The table lists the lattice parameter a and density of 13 crystals with the zinc-blende structure, calculated with PET-MAD-S 1.6 in UPET 0.3.1. The mean atomic mass listed in the table is obtained from the formula and does not depend on the calculations.

| crystal | a (Å) | mean atomic mass (u) | density (g/cm³) |
|---|---|---|---|
| BN | 3.60 | 12 | 3.5 |
| RuN | 4.53 | 58 | 8.2 |
| BP | 4.54 | 21 | 3.0 |
| BAs | 4.78 | 43 | 5.2 |
| HfN | 4.90 | 96 | 10.9 |
| BSb | 5.25 | 66 | 6.1 |
| PtGe | 5.57 | 134 | 10.3 |
| NbP | 5.58 | 62 | 4.7 |
| PtSe | 5.64 | 137 | 10.2 |
| AgBr | 6.25 | 94 | 5.1 |
| AlIn | 6.31 | 71 | 3.8 |
| BiTe | 7.24 | 168 | 5.9 |
| CsCl | 7.72 | 84 | 2.4 |

Mean atomic mass and lattice parameter a are positively correlated in this set: crystals whose mean atomic mass is higher mostly have a larger lattice parameter a. Compared with AlIn, PtGe combines a higher mean atomic mass (134 u versus 71 u) with a smaller lattice parameter a (5.57 Å versus 6.31 Å), contrary to the tendency stated above.